Listed below are 10 crystals of space group P4mm and their minimum optical phonon frequency, maximum zone-centre phonon frequency without LO shift and mean nearest-neighbour distance, each computed in SevenNet with SevenNet-0.

| crystal | min. optical phonon at Γ (cm⁻¹) | max. phonon at Γ, no LO shift (cm⁻¹) | mean nearest-neighbour distance (Å) |
|---|---|---|---|
| MgHfO3 | 58.5 | 629 | 2.0221 |
| TiSnPb2O6 | 29.2 | 813 | 2.0602 |
| BaCaZrTiO6 | 40.0 | 794 | 2.0873 |
| CrIrBi2O6 | −137.2 | 573 | 2.0951 |
| BaZrNbSnO6 | −128.5 | 604 | 2.1794 |
| FeCo2Ni | 120.0 | 285 | 2.4488 |
| Ti2V2Mn2FeCo | 84.0 | 325 | 2.4739 |
| Co2Cu4PtRu | 45.3 | 251 | 2.5243 |
| TaAlCoIr | 77.1 | 309 | 2.5359 |
| TaW2Mo | 68.2 | 160 | 2.7316 |

Of the crystals listed, TaW2Mo has the largest mean nearest-neighbour distance, 2.7316 Å, and MgHfO3 has the smallest mean nearest-neighbour distance, 2.0221 Å. When the crystals are compared in pairs, the one with the larger mean nearest-neighbour distance usually has the lower maximum zone-centre phonon frequency without LO shift. A counterexample is TiSnPb2O6, whose mean nearest-neighbour distance (2.0602 Å) is larger than that of MgHfO3 (2.0221 Å) but whose maximum zone-centre phonon frequency without LO shift (813 cm⁻¹) is higher than the value for MgHfO3 (629 cm⁻¹). Imaginary phonon frequencies are listed in the table as negative numbers. Where such a value appears, the structure is not stable in the form given.